## Calculated values for crystals of two elements: shear modulus and volume per atom

Collected below are the shear modulus and volume per atom of 10 crystals of two elements, obtained from r2SCAN+D4 calculations carried out with the unnamed code.

```
crystal     structure  shear modulus (GPa)  volume per atom (Å³)
CdTe      zinc blende                 13.9                34.794
AgBr      zinc blende                  1.6                29.953
BaS2             C2/c                 14.4                29.412
CdSe      zinc blende                 14.9                28.515
In2Au    antifluorite                 23.4                23.320
ZnSe           P4/nmm                 17.4                22.573
HgF2         fluorite                 19.3                14.129
NaH         rock salt                 22.1                13.656
BAs       zinc blende                139.3                13.537
LiH         rock salt                 45.4                 7.920
```

The volume per atom ranges from 7.920 Å³ for LiH to 34.794 Å³ for CdTe. A larger volume per atom generally goes along with a lower shear modulus in this table. A comparison of In2Au with HgF2 runs the other way. With 23.320 Å³ against 14.129 Å³, the volume per atom of In2Au is larger, while its shear modulus, 23.4 GPa against 19.3 GPa, is higher.